The substitution energy, distance to the site's neighbours and change in volume per atom shown here for 8 hydrogen-doped crystals come from r2SCAN+rVV10 calculations run in the unnamed code.

```
crystal  crystal structure                     defect  substitution energy (eV)  mean distance to neighbours (Å)  change in volume (%)
ZrSiO4            I4_1/amd  H-doped, cell of 36 atoms                       6.9                            1.478                   0.9
MoO3                P2_1/m  H-doped, cell of 32 atoms                       3.7                            1.924                  -0.3
PbTiO3                P4mm  H-doped, cell of 30 atoms                       4.7                            1.970                  -2.0
SrTiO3    cubic perovskite  H-doped, cell of 40 atoms                       4.5                            2.010                   0.2
Ga2O3                 Ia-3  H-doped, cell of 40 atoms                       5.8                            2.109                   1.5
BaTiO3                 R3m  H-doped, cell of 35 atoms                       4.4                            2.170                  -1.0
LiNbO3                 R3c  H-doped, cell of 70 atoms                       2.5                            2.326                   0.1
Ge                P6_3/mmc  H-doped, cell of 48 atoms                       2.2                            2.422                  -1.3
```

Among these, H-doped Ge has the largest distance to the site's neighbours (2.422 Å) and H-doped ZrSiO4 has the smallest distance to the site's neighbours (1.478 Å). On the whole, a higher substitution energy goes along with a smaller distance to the site's neighbours in this table. Compare H-doped Ga2O3 with H-doped MoO3. Although the substitution energy of H-doped Ga2O3 is higher (5.8 eV against 3.7 eV), its distance to the site's neighbours is larger, at 2.109 Å against 1.924 Å. These are neutral defects, with energies given for exchange of atoms with the pure elements.